The table below lists the mean nearest-neighbour distance and density of 10 crystals of space group P2/m, all calculated with PBE+D3(BJ) in VASP.

| crystal | mean nearest-neighbour distance (Å) | density (g/cm³) |
|---|---|---|
| ZrTiTaNbS8 | 2.457 | 4.87 |
| ZrHf2SnS8 | 2.546 | 5.19 |
| ZrHf2SnTe8 | 2.886 | 7.38 |
| HfTaSe4 | 2.613 | 8.35 |
| ZrHf2SnSe8 | 2.683 | 6.71 |
| TiSn3Se8 | 2.645 | 5.89 |
| ScNbP2I2 | 2.591 | 5.21 |
| Bi2TeSeS | 2.912 | 7.52 |
| HfTaSn2S8 | 2.511 | 5.41 |
| HfSn3S8 | 2.565 | 4.89 |

The highest density in the table belongs to HfTaSe4 (8.35 g/cm³), the lowest to ZrTiTaNbS8 (4.87 g/cm³). As a rule, though not always, a crystal with a higher density also has a larger mean nearest-neighbour distance. HfTaSe4 and ZrHf2SnTe8 show that the rule can fail. The density is higher for HfTaSe4 (8.35 g/cm³) than for ZrHf2SnTe8 (7.38 g/cm³), whereas the mean nearest-neighbour distance is smaller for HfTaSe4 (2.613 Å) than for ZrHf2SnTe8 (2.886 Å). Only one element differs between the members of the series ZrHf2SnS8 5.19 g/cm³, ZrHf2SnSe8 6.71 g/cm³, ZrHf2SnTe8 7.38 g/cm³, moving down a group, and the density increases throughout. The mean density is 7.12 g/cm³ for the 4 crystals that contain selenium and 5.49 g/cm³ for all other crystals in the table.